These are my PBE results from Quantum ESPRESSO 7.5 for 8 crystals of space group P3m1, listing the maximum atomic spin moment and formation energy of each.

| crystal | max. spin moment of an atom (μB) | formation energy (eV/atom) |
|---|---|---|
| Ti4WMo3C4N4 | 0.43 | -0.6816 |
| Ti4W3MoC4N4 | 0.46 | -0.6774 |
| Mg4MnS5 | 4.17 | -1.2622 |
| CoPtSi | 0.77 | -0.4203 |
| TiCrMoN3 | 2.09 | -0.7926 |
| CrFeN2 | 1.43 | -0.2015 |
| Co10NiIr | 1.83 | 0.0346 |
| Ti2TaCo8W | 1.10 | -0.1726 |

- In this set, the formation energy and the maximum atomic spin moment don't seem to be connected in any obvious way.
- Taking only the 3 crystals that contain cobalt, the average formation energy is -0.1861 eV/atom. The remaining crystals average -0.7231 eV/atom.
- I get the highest formation energy for Co10NiIr, 0.0346 eV/atom, and the lowest formation energy for Mg4MnS5, -1.2622 eV/atom.